**Table of maximum shift of a host atom, density of states near the Fermi level and outward shift of the neighbours for point defects in crystals that contain titanium**

This table covers 10 point defects in crystals that contain titanium. For each of them it gives the maximum shift of a host atom, density of states near the Fermi level and outward shift of the neighbours. The values come from r2SCAN calculations run in VASP 6.6.1.

```
crystal      crystal structure                                             defect  max. shift of a host atom (Å)  DOS within 0.4 eV of the Fermi level (states/eV per atom)  mean outward shift of neighbours (Å)
TiNb7N8                   Pmm2          N vacancy (site 3 of 4), cell of 31 atoms                           0.04                                                      0.287                                  0.00
Hf3TiC4                   Pmmm  Ti-on-Hf antisite (site 2 of 2), cell of 32 atoms                           0.04                                                      0.130                                 -0.04
NaTi2O4                 spinel                       Na vacancy, cell of 27 atoms                           0.06                                                      0.315                                 -0.01
HfTiSi4                   F222                Ti-on-Hf antisite, cell of 36 atoms                           0.06                                                      0.334                                 -0.05
Ti                         fcc                       Ti vacancy, cell of 26 atoms                           0.06                                                      1.496                                  0.06
TiAl2                 I4_1/amd                       Ti vacancy, cell of 23 atoms                           0.06                                                      0.422                                 -0.02
Ti4CN3                    Cmmm          N vacancy (site 2 of 2), cell of 31 atoms                           0.07                                                      0.351                                  0.07
Ti3Ir                    Pm-3n                       Ir vacancy, cell of 31 atoms                           0.08                                                      1.236                                  0.07
Ti2Ta2NbVC6               Amm2          C vacancy (site 2 of 6), cell of 23 atoms                           0.15                                                      0.352                                  0.11
TiTaPb2O6               P4/mmm                       Pb vacancy, cell of 29 atoms                           0.24                                                      0.150                                  0.04
```

Sorted by outward shift of the neighbours, the table starts with the Ti-on-Hf antisite in HfTiSi4 at -0.05 Å. It ends with the C vacancy in Ti2Ta2NbVC6 at 0.11 Å. In most pairs of crystals, the one with the larger maximum shift of a host atom also has the larger outward shift of the neighbours. Compare the Ti-on-Hf antisite in HfTiSi4 with the N vacancy in TiNb7N8. The Ti-on-Hf antisite in HfTiSi4 has the larger maximum shift of a host atom of the two, 0.06 Å against 0.04 Å. Its outward shift of the neighbours is still smaller, -0.05 Å against 0.00 Å. This pair is an exception. A further counterexample is the Pb vacancy in TiTaPb2O6 compared with the N vacancy in Ti4CN3. The maximum shift of a host atom of the Pb vacancy in TiTaPb2O6 is 0.24 Å. The maximum shift of a host atom of the N vacancy in Ti4CN3 is 0.07 Å. Even so, the outward shift of the neighbours of the Pb vacancy in TiTaPb2O6 is smaller: 0.04 Å for the Pb vacancy in TiTaPb2O6 against 0.07 Å for the N vacancy in Ti4CN3.